### Table of longitudinal speed of sound and shear modulus for crystals that contain titanium

Using UPET with PET-OMat-S, longitudinal speed of sound and shear modulus were computed for 14 crystals that contain titanium, and these values make up the table below.

```
crystal        structure  longitudinal speed of sound (km/s)  shear modulus (GPa)
HfTiV2C2N2        P4/mmm                                8.04               178.09
TiVCo4Sn2         P4/mmm                                5.75                88.00
TiTaRu2             P2/m                                4.86                45.85
Ti2W5               C2/m                                4.67                76.43
TiWSi4              F222                                7.10               125.40
TiNb4CN4             R3m                                7.58               115.89
TiRuBi2O6            R-3                                4.86                57.85
TiNbS4              Cmmm                                5.75                26.56
HfTi2VN4            P2/m                                7.58               146.21
TiTaCu            P4/nmm                                4.43                45.99
TiAlRu6             Pmm2                                5.38                52.73
ZrHf4Ti2IrSi8         Pm                                5.46                75.51
Ti6AlNi             Pm-3                                5.96                45.13
Zr2Ti3N5            C2/m                                8.35               133.48
```

Shear modulus and longitudinal speed of sound tend to move together here, a higher shear modulus mostly coming with a higher longitudinal speed of sound. Compare Ti2W5 with Ti6AlNi. With 76.43 GPa against 45.13 GPa, Ti2W5 has the higher shear modulus, and still its longitudinal speed of sound is lower: 4.67 km/s against 5.96 km/s. The 4 crystals that contain nitrogen have a mean longitudinal speed of sound of 7.89 km/s. The others average 5.42 km/s.